The table lists the calculated electron affinity, ionisation energy and energy above the bulk of 10 sheets that contain oxygen, obtained with PBE+D3(BJ) in Quantum ESPRESSO.

| crystal | form | electron affinity (eV) | ionisation energy (eV) | energy above the bulk (J/m²) |
|---|---|---|---|---|
| SnO2 | 2 layers | 6.037 | 8.283 | 0.34 |
| InBrO | 2 layers | 4.952 | 7.159 | 0.23 |
| HgSO4 | 2 layers | 5.290 | 7.176 | 0.62 |
| LaIO | single layer | 3.078 | 6.543 | 0.32 |
| Si2CO2 | 3 layers | 4.437 | 7.124 | 0.39 |
| Tl2O | 2 layers | 3.724 | 4.697 | 0.41 |
| AgNO2 | 3 layers | 5.691 | 6.417 | 0.38 |
| LiPH2O2 | 2 layers | 0.916 | 6.258 | 0.23 |
| CuSiO3 | 2 layers | 5.684 | 5.988 | 0.61 |
| Li4I2O | 2 layers | 1.445 | 5.987 | 0.42 |

Nearly equal ionisation energy does not imply similar energy above the bulk: InBrO and Si2CO2 have 7.159 eV and 7.124 eV, but 0.23 J/m² and 0.39 J/m². In this set, the energy above the bulk does not follow the ionisation energy in any clear way.